**Computed mean nearest-neighbour distance and density for crystals of space group Pmm2 that contain germanium**

The table below lists the mean nearest-neighbour distance and density of 11 crystals of space group Pmm2 that contain germanium, calculated with SevenNet-0 in SevenNet 0.13.0. You can get the mean atomic mass from the formula alone, without any calculation of the crystal.

| crystal | mean nearest-neighbour distance (Å) | mean atomic mass (u) | density (g/cm³) |
|---|---|---|---|
| Cu6GeSn | 2.6148 | 71.58 | 8.720 |
| Ge8Te3Se3S2 | 2.6061 | 79.05 | 5.207 |
| NiIrSiGe | 2.4742 | 87.91 | 10.616 |
| Ir2SiGe | 2.4437 | 121.29 | 13.745 |
| Si5Ge6Sn | 2.4394 | 57.91 | 4.199 |
| Si11Ge | 2.3685 | 31.80 | 2.559 |
| ZrSi4Ge4SnC2 | 2.2078 | 53.07 | 4.617 |
| BaZr2GeO6 | 2.1281 | 48.84 | 5.383 |
| GeSn3O8 | 2.0015 | 46.40 | 6.476 |
| ZrTiGe2O6 | 1.9636 | 38.03 | 4.644 |
| ZrSiGe2O6 | 1.8631 | 36.06 | 4.750 |

Crystals with a higher mean atomic mass mostly have a higher density as well. Not every pair follows this. For Si5Ge6Sn and GeSn3O8 the mean atomic mass is 57.91 u and 46.40 u, and the density is 4.199 g/cm³ and 6.476 g/cm³, so Si5Ge6Sn has the higher mean atomic mass but the lower density. Why is Si5Ge6Sn less dense than GeSn3O8 when its atoms are heavier? Density is mean atomic mass divided by volume per atom, and the volume per atom of Si5Ge6Sn is 22.90 Å³, compared with 11.90 Å³ for GeSn3O8. That explains it. Likewise, ZrSi4Ge4SnC2 has a higher mean atomic mass than ZrSiGe2O6 (53.07 u and 36.06 u), while its density is lower (4.617 g/cm³ and 4.750 g/cm³). Ir2SiGe has the highest density, 13.745 g/cm³, and Si11Ge the lowest, 2.559 g/cm³.